This table gathers maximum shift of a host atom and outward shift of the neighbours for 16 germanium vacancies. All of them came from PBE calculations run in the unnamed plane-wave code.

| crystal | crystal structure | defect | max. shift of a host atom (Å) | mean outward shift of neighbours (Å) |
|---|---|---|---|---|
| MoSiGe | Pmn2_1 | Ge vacancy (10-fold site), cell of 23 atoms | 0.075 | 0.0 |
| SiGe3O8 | P2/m | Ge vacancy (site 2 of 2), cell of 47 atoms | 0.090 | 0.1 |
| Ta2SiGe | Imm2 | Ge vacancy, cell of 31 atoms | 0.101 | -0.1 |
| Si2Ge3Sn | Cm | Ge vacancy (site 4 of 4), cell of 35 atoms | 0.132 | 0.0 |
| GaAuGeTe4 | I-4 | Ge vacancy, cell of 34 atoms | 0.183 | -0.2 |
| LaCu2Ge2 | I4/mmm | Ge vacancy, cell of 24 atoms | 0.233 | -0.2 |
| WMoSi2Ge2 | Cmmm | Ge vacancy, cell of 35 atoms | 0.258 | -0.1 |
| Ti9WGe6 | Amm2 | Ge vacancy (site 4 of 4), cell of 31 atoms | 0.270 | -0.1 |
| SiGe6Sn5 | P31m | Ge vacancy (site 3 of 3), cell of 35 atoms | 0.555 | -0.2 |
| Cd2GeSnO6 | R3 | Ge vacancy, cell of 39 atoms | 0.564 | 0.2 |
| Si5Ge4Sn | Imm2 | Ge vacancy (next to 2 Ge and 2 Si), cell of 49 atoms | 0.567 | -0.4 |
| Si7Ge4Sn | Cm | Ge vacancy (site 1 of 4), cell of 23 atoms | 0.621 | -0.2 |
| TiPdGe | P-62m | Ge vacancy (next to 3 Pd and 6 Ti), cell of 26 atoms | 0.632 | -0.1 |
| Ge4Se7S | C2 | Ge vacancy (next to 4 Se), cell of 35 atoms | 1.042 | -0.6 |
| SiGe6 | R-3m | Ge vacancy (site 5 of 6), cell of 55 atoms | 2.232 | -0.6 |
| SiGe2Sn | Pm | Ge vacancy (site 1 of 6), cell of 23 atoms | 2.379 | -0.5 |

Where the maximum shift of a host atom was larger, the outward shift of the neighbours was usually smaller. One exception was the Ge vacancy in Cd2GeSnO6 compared with the Ge vacancy in Ta2SiGe. Its maximum shift of a host atom was larger, at 0.564 Å versus 0.101 Å, but its outward shift of the neighbours, at 0.2 Å, was larger than the -0.1 Å of the Ge vacancy in Ta2SiGe. The maximum shift of a host atom hardly separated the Ge vacancy in Cd2GeSnO6 from the Ge vacancy in Si5Ge4Sn (0.564 Å against 0.567 Å). The outward shift of the neighbours did, at 0.2 Å against -0.4 Å. The largest maximum shift of a host atom belonged to the Ge vacancy in SiGe2Sn (2.379 Å), the smallest to the Ge vacancy in MoSiGe (0.075 Å).